Computed elastic constant C44, elastic constant C11 and minimum optical phonon frequency for crystals of space group R3m that contain tin

What follows is a table of 7 crystals of space group R3m that contain tin with their elastic constant C44, elastic constant C11 and minimum optical phonon frequency, each value calculated with MACE-MPA-0 in MACE 0.3.16.

| crystal | C44 (GPa) | C11 (GPa) | min. optical phonon at Γ (cm⁻¹) |
|---|---|---|---|
| Li4InAu2Sn | 20.44 | 101.7 | 39.59 |
| YVNi2Sn2 | 34.85 | 143.9 | 75.45 |
| CdSnN2 | 31.78 | 180.2 | 67.86 |
| Zr2AuIrSn2 | 44.01 | 181.9 | 62.04 |
| YTaNi2Sn2 | 57.47 | 192.0 | 89.47 |
| YNbNi2Sn2 | 61.57 | 200.0 | 98.79 |
| HfWSnC | 56.53 | 253.9 | 71.64 |

The minimum optical phonon frequency ranges from 39.59 cm⁻¹ for Li4InAu2Sn up to 98.79 cm⁻¹ for YNbNi2Sn2. The minimum optical phonon frequency and the elastic constant C44 broadly go together here, so that a higher minimum optical phonon frequency usually comes with a higher elastic constant C44.

YVNi2Sn2 and Zr2AuIrSn2 go against the trend. With a minimum optical phonon frequency of 75.45 cm⁻¹, YVNi2Sn2 lies above Zr2AuIrSn2 at 62.04 cm⁻¹, while its elastic constant C44 is lower, at 34.85 GPa against 44.01 GPa. Stepping down the group for the one element that changes does not move the minimum optical phonon frequency consistently either way, as the series YVNi2Sn2 75.45 cm⁻¹, YNbNi2Sn2 98.79 cm⁻¹, YTaNi2Sn2 89.47 cm⁻¹ shows. If you separate out the 3 crystals that contain nickel, their mean minimum optical phonon frequency is 87.90 cm⁻¹, against 60.28 cm⁻¹ for the remaining ones.

These calculations do not settle whether each of these crystals can be made, and some of them exist only on paper.